## Calculated lattice parameter a, density and lattice parameter b for crystals of space group Pmn2_1 that contain nitrogen

The table lists lattice parameter a, density and lattice parameter b for 7 crystals of space group Pmn2_1 that contain nitrogen, calculated with PBEsol in SIESTA.

| crystal | a (Å) | density (g/cm³) | b (Å) |
|---|---|---|---|
| TiMoN | 2.942 | 7.37 | 5.1686 |
| TiNbN | 2.974 | 6.79 | 5.2941 |
| HfTiN | 3.124 | 9.76 | 5.1654 |
| ZrTiN | 3.150 | 6.07 | 5.1726 |
| GaAlN2 | 3.156 | 4.70 | 5.4671 |
| GaInN2 | 3.360 | 6.54 | 5.9118 |
| Ga2AsN | 3.594 | 5.74 | 7.3616 |

Crystals with a larger lattice parameter b tend to have a larger lattice parameter a as well, though not in every case. The tendency does not hold for TiMoN and HfTiN. Although the lattice parameter b of TiMoN is larger (5.1686 Å compared with 5.1654 Å), its lattice parameter a of 2.942 Å is smaller than the 3.124 Å of HfTiN. Of the crystals in the table, 4 contain titanium. Their mean lattice parameter a is 3.048 Å, against 3.370 Å for the others. The lattice parameter a ranges from 2.942 Å for TiMoN to 3.594 Å for Ga2AsN.